Table: distance to the site's neighbours and change in volume per atom for niobium-doped crystals

Here I collect 8 niobium-doped crystals together with their distance to the site's neighbours and change in volume per atom. All values come from my own MACE-MPA-0 calculations in MACE.

| crystal | crystal structure | defect | mean distance to neighbours (Å) | change in volume (%) |
|---|---|---|---|---|
| InN | wurtzite | Nb-doped, cell of 36 atoms | 2.012 | 0.279 |
| TiNF | I4_1md | Nb-doped, cell of 30 atoms | 2.013 | 1.387 |
| SiC | zinc blende | Nb-doped, cell of 54 atoms | 2.058 | 1.710 |
| ZrSeF2 | P4/mmm | Nb-doped, cell of 32 atoms | 2.103 | -1.252 |
| ZnGeAs2 | I-42d | Nb-doped, cell of 40 atoms | 2.504 | 0.693 |
| WSi2 | I4/mmm | Nb-doped, −0.5% biaxial strain in the (001) plane, cell of 27 atoms | 2.628 | 0.346 |
| VZn3 | Cu3Au type | Nb-doped, cell of 32 atoms | 2.760 | 1.438 |
| ZrZnNi4 | F-43m | Nb-doped, cell of 24 atoms | 2.807 | -1.290 |

If there is a connection between distance to the site's neighbours and change in volume per atom in these crystals, the table does not show it clearly.